### Calculated electron affinity, band gap and ionisation energy of films that contain silicon

We calculated the electron affinity, band gap and ionisation energy of 14 films that contain silicon. The method was HSE06@PBE, and the program was GPAW 26.7.0. We did not relax the structures again. They had been relaxed with PBE before.

| crystal | crystal structure | film | electron affinity (eV) | band gap (eV) | ionisation energy (eV) |
|---|---|---|---|---|---|
| Si3GeO8(100) | Cmmm | 9.1 Å | 4.321 | 4.83 | 9.1 |
| MgSiO3(100) | C2/m | 6.3 Å | 2.506 | 6.59 | 9.1 |
| Si3Ge(11-20) | R3m | 3.9 Å, H-capped | 2.656 | 2.84 | 5.5 |
| SiGe(001) | Pmma | 22.4 Å, H-capped | 3.562 | 1.28 | 4.8 |
| SiGe2Sn3C6(010) | Cm | 15.3 Å | 4.291 | 1.20 | 5.5 |
| ZnSiP2(110) | I-42d | 17.2 Å | 4.401 | 1.62 | 6.0 |
| Zr2SiSnO8(100) | I-4m2 | 3.4 Å | 3.785 | 4.08 | 7.9 |
| Si2Ge3Sn(100) | I-4m2 | 4.1 Å, H-capped | 3.000 | 2.09 | 5.1 |
| SiGeO4(010) | Cmmm | 9.3 Å | 5.304 | 3.60 | 8.9 |
| LiSi2N3(110) | Cmc2_1 | 9.2 Å | 1.483 | 4.94 | 6.4 |
| Si2Ge(001) | C2/c | 9.7 Å, H-capped | 3.471 | 1.40 | 4.9 |
| SiGe5(010) | Imm2 | 6.1 Å, H-capped | 3.216 | 1.88 | 5.1 |
| SiGeN2O(010) | Cc | 11.4 Å | 3.796 | 3.72 | 7.5 |
| SiGe2Sn(110) | I-42d | 4.2 Å, H-capped | 2.921 | 2.43 | 5.4 |

The table shows a trend. When the ionisation energy is higher, the band gap is mostly larger too. Among the departures from this tendency is SiGe2Sn3C6(010). Its ionisation energy of 5.5 eV exceeds the 5.1 eV of Si2Ge3Sn(100), whereas its band gap (1.20 eV) is smaller than the 2.09 eV found for Si2Ge3Sn(100). MgSiO3(100) has the largest band gap in the table, 6.59 eV. SiGe2Sn3C6(010) has the smallest, 1.20 eV. The band gap averages 4.56 eV over the 5 crystals that contain oxygen. Over the other crystals it averages 2.19 eV.